A computational survey of mean nearest-neighbour distance and density in crystals that contain carbon

We report the mean nearest-neighbour distance and density of 15 crystals that contain carbon. All values were obtained from MACE-MPA-0 calculations performed with MACE 0.3.16.

| crystal | structure | mean nearest-neighbour distance (Å) | density (g/cm³) |
|---|---|---|---|
| W2C | Pnnm | 2.13 | 16.63 |
| Hf3C2N | I4/mmm | 2.28 | 13.05 |
| Zr3C | R-3c | 2.30 | 6.29 |
| Zr2V3C2N3 | I4mm | 2.06 | 6.26 |
| VInSnC | P3m1 | 2.14 | 6.24 |
| HfSi2C3 | P3m1 | 1.95 | 6.03 |
| Ti2GeC | P6_3/mmc | 2.28 | 5.60 |
| Ti3GeC2 | P6_3/mmc | 2.22 | 5.39 |
| SiSnC3 | R3m | 1.88 | 5.14 |
| CaGa2C2 | P2/m | 2.10 | 4.45 |
| YCO | C2/m | 1.93 | 4.42 |
| Si8GeSn2C5 | P3m1 | 2.05 | 4.17 |
| BeSiCO | Pmm2 | 1.79 | 2.91 |
| Si4C | C2/m | 2.04 | 2.60 |
| KCaCO3F | P-6m2 | 1.79 | 2.51 |

With some exceptions, the crystals with a higher density also show a larger mean nearest-neighbour distance. A counterexample is given by Zr2V3C2N3 and Ti3GeC2. With a density of 6.26 g/cm³, Zr2V3C2N3 exceeds Ti3GeC2 (5.39 g/cm³) in this respect, but its mean nearest-neighbour distance, 2.06 Å, is smaller than the 2.22 Å found for Ti3GeC2.